Below are 12 point defects in crystals that contain zinc with their density of states near the Fermi level and maximum shift of a host atom. The values come from calculations with PBEsol, run in the unnamed code.

```
crystal      crystal structure                                                                       defect  DOS within 0.4 eV of the Fermi level (states/eV per atom)  max. shift of a host atom (Å)
CaZnNiP2                 I-4m2                                                  P vacancy, cell of 24 atoms                                                        0.4                          0.720
HfZn2              cubic Laves                                             B interstitial, cell of 25 atoms                                                        0.7                          0.602
ZnAl3C3                    R3m                                             N interstitial, cell of 29 atoms                                                        0.2                          0.460
ZnAgPt2                   Pmmm          Pt vacancy, +1% biaxial strain in the (100) plane, cell of 31 atoms                                                        0.4                          0.149
ZnCu7                     P2/m                                                 Zn vacancy, cell of 31 atoms                                                        0.3                          0.141
ZnCuAgPt                  Pmm2                                          Ag-on-Zn antisite, cell of 32 atoms                                                        0.3                          0.135
ZnPdRuPb                  P4mm                                          Zn-on-Pb antisite, cell of 32 atoms                                                        0.5                          0.120
Ti2ZnSn                   Pmmm                                                 Ti vacancy, cell of 31 atoms                                                        0.8                          0.110
MnZnNi6                 P4/mmm                                   Ni vacancy (site 2 of 2), cell of 31 atoms                                                        1.2                          0.089
ZnCuS2                    P3m1  Zn-on-Cu antisite, +2% biaxial strain in the (0001) plane, cell of 36 atoms                                                        0.5                          0.075
La2MgZn3Al4              P-4m2                            Mg-on-Al antisite (site 2 of 3), cell of 30 atoms                                                        0.4                          0.063
ZnCu                      R-3m                                          Zn-on-Cu antisite, cell of 32 atoms                                                        0.3                          0.039
```

The maximum shift of a host atom ranges from 0.039 Å for the Zn-on-Cu antisite in ZnCu to 0.720 Å for the P vacancy in CaZnNiP2. In this table, the maximum shift of a host atom does not follow the density of states near the Fermi level in any clear way.